### Table of change in volume per atom and distance to the site's neighbours for point defects in crystals that contain arsenic

This memo reports change in volume per atom and distance to the site's neighbours for 9 point defects in crystals that contain arsenic. All values come from PBE calculations in GPAW 26.7.0.

| crystal | crystal structure | defect | change in volume (%) | mean distance to neighbours (Å) |
|---|---|---|---|---|
| Nb4AsP3 | C2 | 25% Hf | 3.46 | 2.623 |
| Al4InAs2P3 | R3m | C-doped, cell of 30 atoms | -3.47 | 2.036 |
| Ga3SbAs2 | P3m1 | 8.33% Pb | 3.64 | 2.814 |
| AlIn7As6P2 | Pm | 8.33% Ge | -0.09 | 2.648 |
| AlAs | I-4m2 | P-doped, +1.5% biaxial strain in the (001) plane, cell of 54 atoms | -0.30 | 2.431 |
| Al2GaSb2As | P3m1 | Te-doped, cell of 24 atoms | 1.28 | 2.763 |
| Al4SbAs3 | Amm2 | 16.7% Ge | -0.97 | 2.472 |
| NbAsP | C2/m | 25% W | -1.64 | 2.652 |
| Al2AsP | P3m1 | Te-doped, +1.2% biaxial strain in the (0001) plane, cell of 36 atoms | 0.41 | 2.708 |

Crystals with a larger change in volume per atom mostly have a larger distance to the site's neighbours as well. Compare Nb4AsP3 with 25% Hf and NbAsP with 25% W. The change in volume per atom of Nb4AsP3 with 25% Hf is larger, 3.46 % against -1.64 %, yet its distance to the site's neighbours of 2.623 Å is smaller than the 2.652 Å of NbAsP with 25% W.

Crystals that contain aluminium, 6 in all, average -0.52 % in change in volume per atom, against 1.82 % for the remainder. Ga3SbAs2 with 8.33% Pb tops the table in change in volume per atom with 3.64 %. C-doped Al4InAs2P3 sits at the bottom with -3.47 %.